**Results for crystals of three elements: formation energy and band gap**

The table lists the formation energy and band gap of 9 crystals of three elements, calculated with PBE in Quantum ESPRESSO.

| crystal | structure | formation energy (eV/atom) | band gap (eV) |
|---|---|---|---|
| Mn3Ru3Ge2 | Amm2 | -0.022 | 0.000 |
| Fe8CN | Fm-3m | 0.024 | 0.000 |
| MgRhAs2 | R3m | -0.084 | 0.000 |
| CsCuCl3 | cubic perovskite | -1.129 | 0.000 |
| CdSnS3 | R-3 | -0.416 | 0.309 |
| Cd4Se3S | P-43m | -0.621 | 0.568 |
| Mg2Zn5O7 | R3m | -1.753 | 1.110 |
| Sc2Zn2O5 | P6_3/mmc | -2.510 | 2.494 |
| CaMgF4 | Cmcm | -3.673 | 5.838 |

The 3 crystals that contain magnesium had a mean band gap of 2.316 eV. The others had a mean of 0.562 eV. In general, the band gap was smaller where the formation energy was higher. CdSnS3 and CsCuCl3 went against this tendency. CdSnS3 had the higher formation energy (-0.416 eV/atom against -1.129 eV/atom), yet its band gap (0.309 eV) was larger than that of CsCuCl3 (0.000 eV).

As is usual for PBE, the calculated band gaps were likely smaller than measured ones.